The minimum direct gap and ionisation energy of 9 sheets that contain phosphorus follow. They were calculated with Quantum ESPRESSO 7.5, using rev-vdW-DF2.

\begin{tabular}{lrrr}
\hline
crystal & form & minimum direct gap (eV) & ionisation energy (eV) \\
\hline
B3P2N & 2 layers & 0.4 & 4.65 \\
BP & turned 180°, B over a hollow & 0.5 & 4.86 \\
CoPS3 & 2 layers & 0.3 & 5.14 \\
PbPTe3 & 2 layers & 0.9 & 5.25 \\
GePbPBr & single layer & 1.0 & 5.40 \\
PtSnP2Se6 & 2 layers & 0.8 & 5.56 \\
SnPS3 & 3 layers & 1.7 & 5.86 \\
AlPN2 & 2 layers & 1.9 & 5.93 \\
SnPHO3 & single layer & 4.1 & 6.33 \\
\hline
\end{tabular}

Of all entries, SnPHO3 has the largest minimum direct gap: 4.1 eV. At the other end is CoPS3, with 0.3 eV. The ionisation energy and the minimum direct gap tend to rise together. A higher ionisation energy usually comes with a larger minimum direct gap. Compare CoPS3 and B3P2N. The ionisation energy of CoPS3 is higher: 5.14 eV against 4.65 eV. But its minimum direct gap is smaller: 0.3 eV against 0.4 eV.